For this part of the report we calculated the maximum zone-centre phonon frequency without LO shift, Young's modulus and elastic constant C44 of 10 crystals of space group P-4m2 using PET-OMat-S in UPET, and the results are collected in the table.

| crystal | max. phonon at Γ, no LO shift (cm⁻¹) | Young's modulus (GPa) | C44 (GPa) |
|---|---|---|---|
| Co4Ni3Cu | 269.8 | 223.87 | 128.9 |
| Co3Ni3Cu2 | 270.1 | 201.07 | 112.5 |
| V2Cu3Ir3 | 258.5 | 217.17 | 87.5 |
| GaAlP2 | 424.2 | 120.40 | 61.5 |
| Li2Co3Ni3C2 | 733.5 | 209.06 | 53.4 |
| Hf2CoNi3Si4 | 506.3 | 194.72 | 93.5 |
| MnFeCo2Ni4 | 280.0 | 221.01 | 136.8 |
| Li12WMoN8 | 891.5 | 168.16 | 68.7 |
| Ni3Pt3Sn2 | 205.2 | 159.42 | 64.0 |
| Hf2CoPd3Si4 | 537.7 | 166.80 | 68.8 |

In general, the Young's modulus and the elastic constant C44 go up together, although not in every case. One case that goes against this is Li2Co3Ni3C2 compared with Hf2CoPd3Si4. With a Young's modulus of 209.06 GPa against 166.80 GPa, Li2Co3Ni3C2 has the higher Young's modulus, but its elastic constant C44 of 53.4 GPa is lower than the 68.8 GPa of Hf2CoPd3Si4.